## Computed change in volume per atom, distance to the site's neighbours and density of states near the Fermi level of selected point defects in crystals that contain carbon

The table lists the change in volume per atom, distance to the site's neighbours and density of states near the Fermi level of 11 point defects in crystals that contain carbon, calculated with PBEsol in the unnamed plane-wave code.

| crystal | crystal structure | defect | change in volume (%) | mean distance to neighbours (Å) | DOS within 0.4 eV of the Fermi level (states/eV per atom) |
|---|---|---|---|---|---|
| Si3C | Imm2 | 8.33% B | -5.72 | 1.680 | 0.118 |
| SiGe6C | P3m1 | B-doped, cell of 32 atoms | -3.65 | 2.091 | 0.119 |
| Hf3TaC4 | P4/mmm | Mo-doped, cell of 32 atoms | -0.43 | 2.264 | 0.241 |
| Hf2Ta3NbC6 | Pm | O-doped, cell of 24 atoms | 0.05 | 2.340 | 0.262 |
| Pt2Si3Sn2C3 | P3m1 | B-doped, cell of 40 atoms | 0.31 | 1.949 | 0.242 |
| Ti7C3N4 | R3m | 4.76% Zr | 1.44 | 2.208 | 0.305 |
| HfTa4Nb2C7 | R3m | 4.76% P | 2.20 | 2.436 | 0.315 |
| ThAl4C4 | I4/m | Hg-doped, cell of 27 atoms | 2.34 | 2.295 | 0.282 |
| Hf8CN4 | R-3m | S-doped, cell of 26 atoms | 2.82 | 2.390 | 0.444 |
| Ti3NbCN3 | R3m | Bi-doped, cell of 32 atoms | 4.45 | 2.297 | 0.392 |
| Si4Ge3Sn4C5 | Pm | 20% P | 7.27 | 2.275 | 0.244 |

Of all entries, Si4Ge3Sn4C5 with 20% P shows the largest change in volume per atom (7.27 %) and Si3C with 8.33% B the smallest change in volume per atom (-5.72 %). Where the change in volume per atom is larger, the density of states near the Fermi level is usually higher too. Si4Ge3Sn4C5 with 20% P has a larger change in volume per atom than HfTa4Nb2C7 with 4.76% P (7.27 % against 2.20 %). Its density of states near the Fermi level is nevertheless lower: 0.244 states/eV per atom against 0.315 states/eV per atom.